## Crystals that contain oxygen: longitudinal speed of sound, Poisson's ratio and Young's modulus

For 8 crystals that contain oxygen, longitudinal speed of sound, Poisson's ratio and Young's modulus were calculated with r2SCAN+D4 using the unnamed plane-wave code. The results are given below.

| crystal | longitudinal speed of sound (km/s) | Poisson's ratio | Young's modulus (GPa) |
|---|---|---|---|
| ZnCdO2 (P3m1) | 4.9 | 0.41 | 66.8 |
| MgZn3Cd2O6 (P31m) | 5.5 | 0.39 | 86.6 |
| InCuO2 (P6_3/mmc) | 5.5 | 0.37 | 108.2 |
| LuGaO3 (R-3) | 5.9 | 0.34 | 192.1 |
| Zn2AlGa2InO8 (C2/m) | 7.1 | 0.30 | 223.9 |
| CsSe2O6 (Fd-3m) | 6.9 | 0.21 | 233.4 |
| CsS2O6 (R-3m) | 7.5 | 0.24 | 233.5 |
| Al2GaInO6 (R3) | 8.1 | 0.29 | 286.0 |

In general, where the Young's modulus is higher, the Poisson's ratio is lower. The tendency does not hold for Al2GaInO6 compared with CsSe2O6. Although the Young's modulus of Al2GaInO6 is higher (286.0 GPa against 233.4 GPa), its Poisson's ratio, 0.29, is higher than the 0.21 of CsSe2O6. The 3 crystals that contain zinc have a mean Poisson's ratio of 0.37. The others have a mean of 0.29.